For each of 11 crystals of four elements, the following table gives the effective electron mass, band gap and effective hole mass as calculated with r2SCAN+D3(BJ) in the unnamed code. Before these calculations, the structures had been relaxed with r2SCAN.

```
crystal,electron mass (mₑ),band gap (eV),hole mass (mₑ)
Ga2In4As3P3 (Cm),0.053,0.63,0.12
MgZn2Cd2Te5 (R3m),0.118,1.30,0.31
Th4Se3SO4 (I4mm),0.498,1.31,0.39
GaCuSiSe4 (I-4),0.220,1.88,0.46
MgSc2GeO6 (P2_1/c),1.770,5.02,1.30
GaAuSiSe4 (I-4),0.172,1.50,1.32
KScTi2O6 (Amm2),2.957,2.87,1.61
YAl2InO6 (Cm),0.349,3.37,1.74
Mg2GeSnO6 (R3),0.335,4.02,1.87
TiGeN2O (Cc),2.146,2.97,1.93
La4C4S3O (Cm),2.309,2.28,2.51
```

There is a general tendency for the effective electron mass to be larger where the effective hole mass is larger. Compared with Th4Se3SO4, GaAuSiSe4 has a larger effective hole mass (1.32 mₑ vs. 0.39 mₑ) and still a smaller effective electron mass (0.172 mₑ vs. 0.498 mₑ), contrary to the trend. On average, crystals that contain oxygen (7 of them) show an effective hole mass of 1.62 mₑ, and the others one of 0.55 mₑ.